The mean nearest-neighbour distance and minimum optical phonon frequency of 8 crystals that contain oxygen are tabulated below. I obtained them from calculations with SevenNet-0+D3(BJ), carried out in SevenNet.

```
crystal                structure  mean nearest-neighbour distance (Å)  min. optical phonon at Γ (cm⁻¹)
SrCa2Zr2Nb2O12              R-3m                                2.128                             -199
KNbO3           cubic perovskite                                2.185                             -186
KScZr2O6                    Amm2                                2.113                              -69
NaTaO3          cubic perovskite                                2.146                               22
MgZn6O7                      R3m                                1.987                               41
MgCdSn2O6                     R3                                2.079                              115
GeSnO4                      Cmmm                                1.941                              120
Mg2GeSnO6                     R3                                1.967                              163
```

The data show an inverse link between minimum optical phonon frequency and mean nearest-neighbour distance, although some crystals may not follow it. Not every crystal fits. Compared with SrCa2Zr2Nb2O12, KNbO3 has a higher minimum optical phonon frequency (-186 cm⁻¹ versus -199 cm⁻¹) but a larger mean nearest-neighbour distance (2.185 Å versus 2.128 Å). KNbO3 has the largest mean nearest-neighbour distance in the table, at 2.185 Å, and GeSnO4 the smallest mean nearest-neighbour distance, at 1.941 Å. For the table of phonon frequencies, the convention I follow is that a negative number marks an imaginary frequency. An imaginary frequency indicates that this form of the structure is not stable.